Calculated isotopically pure lattice thermal conductivity at 300 K and minimum direct gap of crystals of space group I-4

For this exercise we take 11 crystals of space group I-4 and tabulate their isotopically pure lattice thermal conductivity at 300 K and minimum direct gap. Every value was calculated with r2SCAN, using the unnamed code.

```
crystal,"lattice thermal conductivity at 300 K, single isotopes (W/(m K))",minimum direct gap (eV)
Zr2SiGeO8,12,4.860
Zr2TiGeO8,6,3.945
ZnCu2SiS4,7,2.062
HfSnS4,1,2.053
Al4GaSb5,41,1.678
Zn2SiGeP4,32,1.659
TiSnS4,2,1.557
Zn2SiGeAs4,20,1.084
ZnCu2GeS4,9,1.015
Zn2SiGeSb4,18,0.502
GaCuHg2S4,1,0.178
```

No crystal in the table exceeds the minimum direct gap of Zr2SiGeO8, which is 4.860 eV, and none falls below that of GaCuHg2S4, which is 0.178 eV. No clear tendency links the isotopically pure lattice thermal conductivities at 300 K to the minimum direct gaps of these crystals. Calculations of this kind do not show whether all of these crystals can be made, and some of them exist only on paper.